Calculated effective electron mass and lattice parameter a of crystals of space group P-4m2 that contain sulfur

These are calculated values, not measured ones: effective electron mass and lattice parameter a for 6 crystals of space group P-4m2 that contain sulfur, computed with PBEsol using SIESTA. The mean atomic mass follows from the formula alone and was not computed.

```
crystal    electron mass (mₑ)  a (Å)  mean atomic mass (u)
ZnCdSeS                   0.1  4.056                  72.2
Zn4TeSeS2                 0.1  4.006                  66.5
CdZnS2                    0.1  3.956                  60.5
Mg4TeSeS2                 0.2  4.239                  46.0
ZnPbS2                    0.3  4.081                  84.2
Pb2SeS                    0.5  4.773                 131.4
```

There is a tendency for the effective electron mass to be larger where the lattice parameter a is larger. An exception to this is Mg4TeSeS2 compared with ZnPbS2. Its lattice parameter a is larger (4.239 Å against 4.081 Å), and still its effective electron mass (0.2 mₑ) is smaller than that of ZnPbS2 (0.3 mₑ). A close match in lattice parameter a does not mean a close effective electron mass. ZnCdSeS and ZnPbS2 have 4.056 Å and 4.081 Å, but 0.1 mₑ and 0.3 mₑ.